Calculated elastic constant C12, elastic constant C13, lattice parameter c and estimated Vickers hardness of crystals of space group I-4m2

The table below lists the elastic constant C12, elastic constant C13, lattice parameter c and estimated Vickers hardness of 7 crystals of space group I-4m2, as calculated with PBE in SIESTA 5.4.2.

\begin{tabular}{lrrrr}
\hline
crystal & C12 (GPa) & C13 (GPa) & c (Å) & estimated Vickers hardness (GPa) \\
\hline
AlGa2Sb3 & 15.97 & 32 & 18.681 & 4 \\
Al2GaSb3 & 17.26 & 33 & 18.710 & 4 \\
AlIn2Sb3 & 18.06 & 30 & 19.554 & 3 \\
Si4SnC5 & 20.97 & 112 & 22.802 & 23 \\
Ga3As2P & 22.04 & 47 & 17.086 & 7 \\
AlIn2As3 & 22.10 & 40 & 18.196 & 4 \\
Al2GaAs3 & 22.35 & 46 & 17.288 & 6 \\
\hline
\end{tabular}

In this set, the estimated Vickers hardness is highest for Si4SnC5 and lowest for AlIn2Sb3, with values of 23 GPa and 3 GPa. As a rule, the crystals with the higher estimated Vickers hardness are also those with the higher elastic constant C13. A mean estimated Vickers hardness of 4 GPa is found for the 3 crystals that contain antimony, compared with 10 GPa for the rest.